# A survey of crystals of three elements: computed density, volume per atom and formation energy

For 9 crystals of three elements, the density, volume per atom and formation energy listed in the table are results of calculations carried out with VASP at the revPBE level. The column of mean atomic masses derives from the formulas and not from the calculations.

```
crystal	structure	mean atomic mass (u)	density (g/cm³)	volume per atom (Å³)	formation energy (eV/atom)
VBe3O4	Pm-3m	17.75	3.847	7.66	-1.66
MgSiO3	R3c	20.08	3.807	8.76	-2.43
YGaO3	R32	41.33	5.419	12.66	-2.42
HfMoC	P3m1	95.48	11.047	14.35	-0.47
Ni2BrN	P3m1	52.82	5.857	14.98	0.36
ZrRuP	P-62m	74.42	7.967	15.51	-1.10
Ti3InC	Pm-3m	54.09	5.764	15.58	-0.56
Zn5PbS6	P3m1	60.54	4.405	22.82	-0.65
Ag2BrCl	P4/nmm	82.77	5.515	24.92	-0.36
```

MgSiO3 has the lowest formation energy in the table, −2.43 eV/atom, whereas that of Ni2BrN, 0.36 eV/atom, is the highest. On the whole, the density and the formation energy rise together: where the density is higher, the formation energy is usually higher too. One departure from the trend concerns ZrRuP and Ag2BrCl. Although the density of ZrRuP is higher, at 7.967 g/cm³ compared with 5.515 g/cm³, its formation energy is lower, −1.10 eV/atom against −0.36 eV/atom. With almost matching densities of 5.419 g/cm³ and 5.515 g/cm³, YGaO3 and Ag2BrCl nonetheless differ distinctly in formation energy (−2.42 eV/atom versus −0.36 eV/atom).